We calculate the density and Debye temperature of 9 crystals that contain cadmium with LDA, using Quantum ESPRESSO 7.5, and collect the results in the table below.

| crystal | structure | density (g/cm³) | elastic Debye temperature (K) |
|---|---|---|---|
| MgCdO2 | P4/mmm | 6.251 | 512.76 |
| CdF2 | fluorite | 6.678 | 335.76 |
| Ba3CdO4 | Pm-3m | 6.546 | 307.88 |
| BaCd3F8 | Pm-3m | 6.235 | 286.11 |
| Ba3CdF8 | Pm-3m | 5.515 | 285.48 |
| CdS | wurtzite | 5.002 | 221.35 |
| GaInCdTe4 | I-4 | 6.130 | 184.27 |
| Ba3Zn2Cd | P-3m1 | 5.761 | 180.27 |
| ZnCd2Te2Se | P3m1 | 5.926 | 179.76 |

Crystals with a higher density mostly have a higher Debye temperature as well. A case that does not fit is the comparison of ZnCd2Te2Se (density 5.926 g/cm³, Debye temperature 179.76 K) with CdS (density 5.002 g/cm³, Debye temperature 221.35 K), where the higher density is accompanied by a lower Debye temperature. Among the crystals, MgCdO2 reaches the highest Debye temperature with 512.76 K, while ZnCd2Te2Se shows the lowest Debye temperature with 179.76 K. Close values of the density (6.251 g/cm³ for MgCdO2, 6.235 g/cm³ for BaCd3F8) do not bring close values of the Debye temperature, which are 512.76 K and 286.11 K. We expect LDA to underestimate volumes slightly, which makes the densities come out slightly high.